The table below lists the density and volume per atom of 7 crystals of space group R-3m that contain iodine, all calculated with MACE-MPA-0+D3(BJ) in MACE.

```json
[
  {"crystal": "ZrIN", "density (g/cm³)": 6.165, "volume per atom (Å³)": 20.84},
  {"crystal": "NiI2", "density (g/cm³)": 6.143, "volume per atom (Å³)": 28.16},
  {"crystal": "Y2GeI2", "density (g/cm³)": 5.340, "volume per atom (Å³)": 31.36},
  {"crystal": "HfIN", "density (g/cm³)": 8.639, "volume per atom (Å³)": 20.46},
  {"crystal": "CsICl2", "density (g/cm³)": 3.844, "volume per atom (Å³)": 35.71},
  {"crystal": "La2GeI2", "density (g/cm³)": 5.558, "volume per atom (Å³)": 36.10},
  {"crystal": "PbI2", "density (g/cm³)": 6.012, "volume per atom (Å³)": 42.44}
]
```

The density ranges from 3.844 g/cm³ for CsICl2 up to 8.639 g/cm³ for HfIN. If we order the crystals by volume per atom, the density mostly falls along the list. A case that runs against it is PbI2, whose volume per atom of 42.44 Å³ exceeds the 31.36 Å³ of Y2GeI2, while its density of 6.012 g/cm³ is higher than the value for Y2GeI2, 5.340 g/cm³. Although PbI2 has the larger volume per atom, it is the denser of the two. The reason is that its atoms are heavier on average: 153.7 u against 100.8 u for Y2GeI2. ZrIN and HfIN have nearly the same volume per atom (20.84 Å³ and 20.46 Å³), but clearly different densities (6.165 g/cm³ and 8.639 g/cm³).